Maximum atomic spin moment and maximum gap near the Fermi level of point defects in crystals that contain gallium

For 16 point defects in crystals that contain gallium, we calculated maximum atomic spin moment and maximum gap near the Fermi level with LDA in GPAW. The results are in the table. Geometries were taken from an earlier relaxation with PBEsol.

| crystal | crystal structure | defect | max. spin moment of an atom (μB) | max. gap near the Fermi level (eV) |
|---|---|---|---|---|
| Al2Ga4As5P | P3m1 | Ti-doped, cell of 36 atoms | 0.59 | 0.49 |
| Al2Ga3P5 | R3m | P-on-Ga antisite (site 2 of 3), cell of 30 atoms | 0.00 | 0.72 |
| Ga5InN6 | R3 | Ga vacancy (site 2 of 3), cell of 23 atoms | 0.27 | 0.80 |
| Ga4SiSnO10 | Amm2 | 10% N | 0.28 | 1.13 |
| GaInO3 | Cm | In vacancy (4-fold site), cell of 29 atoms | 0.46 | 1.22 |
| GaN | zinc blende | N interstitial, cell of 33 atoms | 0.15 | 1.27 |
| Ga2O3 | C2/m | 16.7% N | 0.30 | 1.29 |
| AlGa2InO6 | R3 | Pb-doped, cell of 40 atoms | 0.20 | 1.40 |
| BaGaBH2O3 | P6_3/m | 25% Ge | 0.13 | 1.53 |
| Al2GaN3 | Cm | Pb-doped, cell of 36 atoms | 0.14 | 1.82 |
| GaAlN2 | Pmn2_1 | O-doped, cell of 32 atoms | 0.18 | 2.28 |
| Al2GaInO6 | Cm | Al vacancy (6-fold site), cell of 29 atoms | 0.39 | 2.63 |
| ScAl2GaO6 | R3 | Ge-doped, cell of 40 atoms | 0.23 | 2.88 |
| AlGaO3 | R-3 | Hg-doped, cell of 40 atoms | 0.18 | 2.89 |
| GaBO3 | R-3c | B vacancy, cell of 39 atoms | 0.51 | 3.12 |
| Al3GaB2N6 | Cm | B vacancy (site 2 of 2), cell of 35 atoms | 0.16 | 3.65 |

Of all crystals here, Ti-doped Al2Ga4As5P has the largest maximum atomic spin moment (0.59 μB) and the P-on-Ga antisite in Al2Ga3P5 the smallest maximum atomic spin moment (0.00 μB). In this set, the maximum gap near the Fermi level does not follow the maximum atomic spin moment in any clear way.